The lattice parameter c and mean nearest-neighbour distance of crystals of space group P-4m2 that contain tellurium

Calculations with rev-vdW-DF2 in CP2K gave the lattice parameter c and mean nearest-neighbour distance of 9 crystals of space group P-4m2 that contain tellurium, which are collected in the table below.

```
crystal,c (Å),mean nearest-neighbour distance (Å)
Zn2TeS,5.79,2.4685
Zn2TeSe,5.92,2.5478
InCuTe2,6.28,2.6752
ZnCdTe2,6.43,2.7352
Cd2TeSe,6.38,2.7411
LiInTe2,6.50,2.7578
Hg2TeSe,6.44,2.7705
AgInTe2,6.61,2.8141
Pb2TeSe,7.05,3.0480
```

The table showed a tendency for the lattice parameter c to be larger in crystals where the mean nearest-neighbour distance was larger. One exception was Cd2TeSe, whose mean nearest-neighbour distance of 2.7411 Å was larger than the 2.7352 Å of ZnCdTe2, while its lattice parameter c, 6.38 Å, was smaller than that of ZnCdTe2, 6.43 Å. No crystal in the table exceeded Pb2TeSe in mean nearest-neighbour distance (3.0480 Å), and none fell below Zn2TeS (2.4685 Å).